Calculated values: maximum gap near the Fermi level and maximum atomic spin moment of point defects in crystals that contain oxygen

The table below lists the maximum gap near the Fermi level and maximum atomic spin moment of 15 point defects in crystals that contain oxygen, calculated with revPBE in GPAW. Structural relaxation preceded the calculations and was carried out with PBE.

```json
[
  {"crystal": "Be4TeO7", "crystal structure": "F-43m", "defect": "Be vacancy, cell of 47 atoms", "max. gap near the Fermi level (eV)": 0.935, "max. spin moment of an atom (μB)": 0.2},
  {"crystal": "Ba2ZrTiO6", "crystal structure": "Fm-3m", "defect": "16.7% N", "max. gap near the Fermi level (eV)": 1.219, "max. spin moment of an atom (μB)": 0.3},
  {"crystal": "Mg5Zn2O7", "crystal structure": "C2/m", "defect": "20% Cu", "max. gap near the Fermi level (eV)": 1.349, "max. spin moment of an atom (μB)": 0.6},
  {"crystal": "TiSiO4", "crystal structure": "Pnc2", "defect": "Ti vacancy, cell of 23 atoms", "max. gap near the Fermi level (eV)": 1.679, "max. spin moment of an atom (μB)": 0.4},
  {"crystal": "SrTiO3", "crystal structure": "cubic perovskite", "defect": "Ti-on-Sr antisite, cell of 40 atoms", "max. gap near the Fermi level (eV)": 1.716, "max. spin moment of an atom (μB)": 1.4},
  {"crystal": "Ba3ZrSnO7", "crystal structure": "I4mm", "defect": "Ba vacancy (site 1 of 3), cell of 23 atoms", "max. gap near the Fermi level (eV)": 2.721, "max. spin moment of an atom (μB)": 0.2},
  {"crystal": "Li2ZrTeO6", "crystal structure": "R3", "defect": "Nb-doped, cell of 40 atoms", "max. gap near the Fermi level (eV)": 2.775, "max. spin moment of an atom (μB)": 0.1},
  {"crystal": "Hf2SiGeO8", "crystal structure": "I-4", "defect": "Ta-doped, cell of 24 atoms", "max. gap near the Fermi level (eV)": 3.141, "max. spin moment of an atom (μB)": 0.7},
  {"crystal": "AlGaO3", "crystal structure": "C2/m", "defect": "Ga vacancy, cell of 29 atoms", "max. gap near the Fermi level (eV)": 3.319, "max. spin moment of an atom (μB)": 0.4},
  {"crystal": "MgAlGaO4", "crystal structure": "Imma", "defect": "Ga vacancy, cell of 27 atoms", "max. gap near the Fermi level (eV)": 3.475, "max. spin moment of an atom (μB)": 0.3},
  {"crystal": "HfO2", "crystal structure": "P4_2/mnm", "defect": "Hf vacancy, cell of 23 atoms", "max. gap near the Fermi level (eV)": 3.638, "max. spin moment of an atom (μB)": 0.4},
  {"crystal": "ScPO4", "crystal structure": "I-4", "defect": "Pb-doped, cell of 24 atoms", "max. gap near the Fermi level (eV)": 3.896, "max. spin moment of an atom (μB)": 0.1},
  {"crystal": "Al3GaO6", "crystal structure": "R3", "defect": "Ga vacancy, cell of 39 atoms", "max. gap near the Fermi level (eV)": 4.319, "max. spin moment of an atom (μB)": 0.3},
  {"crystal": "Li3PO4", "crystal structure": "Pmn2_1", "defect": "Sn-doped, cell of 32 atoms", "max. gap near the Fermi level (eV)": 4.385, "max. spin moment of an atom (μB)": 0.1},
  {"crystal": "KBe2BO3F2", "crystal structure": "R32", "defect": "B vacancy, cell of 35 atoms", "max. gap near the Fermi level (eV)": 4.926, "max. spin moment of an atom (μB)": 0.5}
]
```

Of the crystals listed, the B vacancy in KBe2BO3F2 has the largest maximum gap near the Fermi level, at 4.926 eV, and the Be vacancy in Be4TeO7 has the smallest, at 0.935 eV. Knowing the maximum atomic spin moment of a crystal in this table gives little indication of its maximum gap near the Fermi level. Taken as a group, the 3 crystals that contain titanium average 1.538 eV in maximum gap near the Fermi level. The others average 3.240 eV.